For 13 crystals of space group Cmmm, the densities of states at the Fermi level given in the table were obtained from PBEsol calculations performed with VASP. The crystal structures used in these calculations had previously been relaxed at the PBE level. The mean atomic mass is not a calculated result but follows directly from the chemical formula.

\begin{tabular}{lrr}
\hline
crystal & mean atomic mass (u) & DOS at the Fermi level (states/eV per atom) \\
\hline
Co3Ni2Pd5 & 82.6 & 1.43 \\
Fe5Co3Ni2 & 57.3 & 1.09 \\
CsRbFe4As4 & 74.1 & 0.91 \\
MnW & 119.4 & 0.84 \\
VMoSi2 & 50.8 & 0.76 \\
NbVSi2 & 50.0 & 0.66 \\
TiVSi2 & 38.7 & 0.66 \\
TiWO4 & 49.3 & 0.63 \\
InCd & 113.6 & 0.43 \\
Al2GaNi2Pt & 72.7 & 0.38 \\
Al2GaCo2Pt & 72.8 & 0.34 \\
Al2GaPd2Pt & 88.6 & 0.32 \\
Al2GaPtRu2 & 86.8 & 0.22 \\
\hline
\end{tabular}

The highest density of states at the Fermi level in the table is found for Co3Ni2Pd5, at 1.43 states/eV per atom, and the lowest for Al2GaPtRu2, at 0.22 states/eV per atom. Within this table, the density of states at the Fermi level and the mean atomic mass show no clear relation to each other.